The table lists the mean nearest-neighbour distance, electron affinity and ionisation energy of 11 sheets that contain germanium, calculated with rev-vdW-DF2 in VASP 6.6.1.

```
crystal                     form  mean nearest-neighbour distance (Å)  electron affinity (eV)  ionisation energy (eV)
Sc2Ge2S5            single layer                                 2.60                     5.2                     6.2
Ge2Sb2S5            single layer                                 2.69                     5.1                     5.8
La2GeI2                 3 layers                                 3.16                     4.6                     5.0
GeBi2Te4                2 layers                                 3.04                     4.4                     5.0
TiGeO3                  2 layers                                 1.93                     4.1                     5.5
GeSnS2              single layer                                 2.50                     4.0                     5.0
GeSnSeS                 2 layers                                 2.55                     4.0                     4.9
GeSe                    3 layers                                 2.57                     3.8                     4.7
GeO                     3 layers                                 2.08                     3.8                     5.1
Ge4SeS3             single layer                                 2.45                     3.6                     4.8
GeC       turned 180°, C over Ge                                 1.87                     3.3                     5.1
```

The mean nearest-neighbour distance ranges from 1.87 Å for GeC to 3.16 Å for La2GeI2. Crystals with a larger electron affinity tend to have a larger mean nearest-neighbour distance. Counter to this, TiGeO3 combines a larger electron affinity than GeSe (4.1 eV against 3.8 eV) with a smaller mean nearest-neighbour distance (1.93 Å against 2.57 Å). Comparison of Sc2Ge2S5 with La2GeI2 gives a further exception. For electron affinity, Sc2Ge2S5 gives 5.2 eV and La2GeI2 gives 4.6 eV, so Sc2Ge2S5 has the larger electron affinity. For mean nearest-neighbour distance, Sc2Ge2S5 gives 2.60 Å and La2GeI2 gives 3.16 Å, so the mean nearest-neighbour distance of Sc2Ge2S5 is smaller.